Films that contain oxygen: electron affinity, minimum direct gap and ionisation energy

Here we collect 10 films that contain oxygen. For each one the table gives the electron affinity, minimum direct gap and ionisation energy, calculated with vdW-DF-C09 using SIESTA 5.4.2. Structure relaxation was done beforehand, using PBE.

| crystal | crystal structure | film | electron affinity (eV) | minimum direct gap (eV) | ionisation energy (eV) |
|---|---|---|---|---|---|
| TiWO5(100) | Pmn2_1 | 9.5 Å | 5.3 | 1.5 | 6.42 |
| CdSn2O3(100) | C2/m | 4.6 Å | 3.4 | 1.0 | 4.34 |
| Cu2O(111) | Pn-3m | 5.0 Å | 4.5 | 0.8 | 5.33 |
| HfO2(001) | rutile | 19.4 Å | 1.9 | 3.6 | 5.51 |
| TaNO(001) | P2_1/c | 5.2 Å | 4.6 | 1.8 | 6.29 |
| BaSrHf2O6(100) | I-42m | 11.7 Å | 1.9 | 3.7 | 5.62 |
| NaLuO2(001) | I4_1/amd | 10.1 Å | 1.1 | 3.1 | 4.22 |
| ZrTiO4(001) | P2/c | 5.2 Å | 3.1 | 3.0 | 6.03 |
| MgZnCdO3(11-20) | P3m1 | 10.1 Å | 4.3 | 1.2 | 5.42 |
| LaTaO4(010) | Cmc2_1 | 7.5 Å | 3.1 | 3.2 | 6.30 |

On the whole, a larger electron affinity goes with a smaller minimum direct gap in this table. Expect some exceptions. An example that breaks the pattern: TaNO(001) (electron affinity 4.6 eV, minimum direct gap 1.8 eV) and CdSn2O3(100) (electron affinity 3.4 eV, minimum direct gap 1.0 eV). Although the electron affinity of TaNO(001) is larger, its minimum direct gap is larger. Among these crystals, BaSrHf2O6(100) has the largest minimum direct gap (3.7 eV) and Cu2O(111) the smallest (0.8 eV).